**Exercise on crystals of space group Cmcm that contain chlorine: refractive index, band gap and static permittivity**

We start from 7 crystals of space group Cmcm that contain chlorine. For each of them the table gives the refractive index, band gap and static permittivity, calculated at the PBEsol level with VASP.

```
crystal,long-wavelength refractive index,band gap (eV),static relative permittivity
CsAgCl2,1.87,2.244,9.7
BaSbClO2,2.05,2.893,11.2
PbSbClO2,2.44,1.792,26.4
BaBiClO2,2.08,3.223,13.4
SnSbClO2,2.59,1.384,44.4
TlCl,2.31,2.143,22.7
LiH2ClO,1.66,5.500,9.4
```

Crystals with a larger band gap mostly have a lower static permittivity, although this is a tendency rather than a strict rule. BaBiClO2 and CsAgCl2 go against this. The band gap is larger for BaBiClO2 (3.223 eV) than for CsAgCl2 (2.244 eV), whereas the static permittivity of BaBiClO2, 13.4, is higher than that of CsAgCl2, 9.7. Split the table into the 3 crystals that contain antimony and the rest. The mean band gap is 2.023 eV in the first group and 3.277 eV in the second.